A survey of lattice parameter a, density and formation energy in crystals of space group P2/m that contain phosphorus

Listed below are 16 crystals of space group P2/m that contain phosphorus together with their lattice parameter a, density and formation energy, as calculated with PBE in VASP.

| crystal | a (Å) | density (g/cm³) | formation energy (eV/atom) |
|---|---|---|---|
| ZnGaHgP2 | 5.294 | 6.800 | 0.1081 |
| TaAsP | 7.703 | 9.233 | -0.5526 |
| Rb2Cd8AsP5 | 7.675 | 5.111 | -0.2089 |
| HfPtP2Cl2 | 5.913 | 6.647 | -0.4538 |
| SnPbP2 | 7.305 | 5.657 | 0.0271 |
| SnPbPBr | 7.317 | 6.241 | -0.3585 |
| EuZnAlP2 | 6.601 | 5.133 | -0.7136 |
| Li5PCl2 | 7.136 | 1.537 | -1.2302 |
| ZrPtP2Cl2 | 6.004 | 5.509 | -0.4717 |
| Li6LaYP4 | 6.742 | 3.216 | -1.0298 |
| Sn2Pb2P2BrCl | 7.283 | 6.071 | -0.3848 |
| TiPtP2Cl2 | 5.749 | 5.159 | -0.3636 |
| SnPbPCl | 7.262 | 5.890 | -0.4102 |
| Rb2Cd8As3P3 | 7.778 | 5.309 | -0.2187 |
| Y4PClO4 | 6.614 | 4.735 | -3.0297 |
| AlSbP2Cl2 | 4.923 | 3.379 | -0.2964 |

The lattice parameter a is largest for Rb2Cd8As3P3 (7.778 Å) and smallest for AlSbP2Cl2 (4.923 Å). Knowing the lattice parameter a of a crystal here tells us little about its density, since the two do not appear to be related in any clear way.